**Crystals of space group R-3: formation energy, volume per atom and band gap**

For 6 crystals of space group R-3, the table gives the formation energy, volume per atom and band gap, as calculated with LDA in CP2K.

```
crystal   formation energy (eV/atom)  volume per atom (Å³)  band gap (eV)
LaI3                          −1.890                44.708          2.657
CaCdC2O6                      −2.031                11.458          3.572
Al3InO6                       −2.855                 9.873          3.830
MgZrB2O6                      −3.068                 9.670          4.338
MgTiO3                        −3.245                 9.997          3.646
ScAl3O6                       −3.400                 9.537          5.065
```

Ranking by volume per atom gives the reverse sequence of ranking by band gap, with no exceptions. The volume per atom is largest for LaI3 (44.708 Å³) and smallest for ScAl3O6 (9.537 Å³).